### Data on crystals of space group I4/mmm: volume per atom, maximum zone-centre phonon frequency without LO shift and longitudinal speed of sound

Below are the volume per atom, maximum zone-centre phonon frequency without LO shift and longitudinal speed of sound of 7 crystals of space group I4/mmm. All values come from PET-OMAD-S calculations run in UPET.

```
crystal,volume per atom (Å³),"max. phonon at Γ, no LO shift (cm⁻¹)",longitudinal speed of sound (km/s)
WGe2,14.91,259,5.519
LaCo2Si2,15.53,391,5.927
LaRh2Si2,17.13,351,5.457
NbW4,16.04,231,4.821
Ta8Au,17.55,165,3.850
LaIr2Si2,17.25,405,5.110
BaPd2P2,18.37,288,4.688
```

A higher longitudinal speed of sound is, as a rule, accompanied by a smaller volume per atom. LaCo2Si2 departs from this pattern relative to WGe2. Its longitudinal speed of sound is higher, 5.927 km/s against 5.519 km/s, while its volume per atom is larger, 15.53 Å³ against 14.91 Å³. The series LaCo2Si2 5.927 km/s, LaRh2Si2 5.457 km/s, LaIr2Si2 5.110 km/s shows the longitudinal speed of sound falling at every step down the group.